For 6 crystals that contain gold, the c-axis Drude plasma energy, basal-plane product of resistivity and mean free path and density of states near the Fermi level were calculated with r2SCAN in the unnamed code. The values are collected in the following table. The mean atomic mass follows from the chemical formula, so it does not depend on the calculations.

| crystal | structure | c-axis Drude plasma energy (eV) | mean atomic mass (u) | basal-plane product of resistivity and mean free path (×10⁻¹⁶ Ω m²) | DOS within 0.2 eV of the Fermi level (states/eV per atom) |
|---|---|---|---|---|---|
| TaAu | P4/mmm | 5.28 | 189 | 6.4 | 0.61 |
| AuPd | R-3m | 5.74 | 152 | 8.3 | 0.60 |
| Au2Sn | I4/mmm | 6.32 | 171 | 10.1 | 0.31 |
| Au2Pd | I4/mmm | 7.21 | 167 | 12.4 | 0.27 |
| InAu2 | I4/mmm | 8.29 | 170 | 9.0 | 0.31 |
| AgAu2 | I4/mmm | 8.71 | 167 | 10.2 | 0.26 |

The highest density of states near the Fermi level in the table belongs to TaAu (0.61 states/eV per atom), the lowest to AgAu2 (0.26 states/eV per atom). The density of states near the Fermi level and the basal-plane product of resistivity and mean free path tend to move in opposite directions: where the density of states near the Fermi level is higher, the basal-plane product of resistivity and mean free path is mostly smaller. Au2Pd and AgAu2 run against this tendency. Au2Pd has the higher density of states near the Fermi level of the two (0.27 states/eV per atom and 0.26 states/eV per atom), while its basal-plane product of resistivity and mean free path is larger (12.4 ×10⁻¹⁶ Ω m² and 10.2 ×10⁻¹⁶ Ω m²).